Band gap and effective electron mass of crystals that contain yttrium

For 7 crystals that contain yttrium, the band gap and effective electron mass given here were computed at the revPBE level using SIESTA. The crystal structures used here had previously been relaxed with PBE.

| crystal | band gap (eV) | electron mass (mₑ) |
|---|---|---|
| Y2InBN4 (Cm) | 0.347 | 0.4 |
| YSc4AlInN7 (Imm2) | 0.695 | 0.3 |
| YSc4InN6 (C2) | 0.758 | 0.3 |
| SrYTaZnO6 (F-43m) | 2.722 | 0.8 |
| LaYAl2O6 (P-3m1) | 3.461 | 0.4 |
| YAlO3 (I4/mcm) | 3.756 | 0.7 |
| YNbO4 (Imm2) | 3.793 | 1.2 |

Of all entries, YNbO4 shows the largest band gap (3.793 eV). At the other end stands Y2InBN4, with 0.347 eV. A larger effective electron mass usually goes with a larger band gap in this table. Y2InBN4 and YSc4InN6 run counter to this tendency. Y2InBN4 has the larger effective electron mass of the two, 0.4 mₑ against 0.3 mₑ, but a smaller band gap, 0.347 eV against 0.758 eV. Splitting the table by whether the crystals contain indium gives mean band gaps of 0.600 eV for those 3 and 3.433 eV for the rest.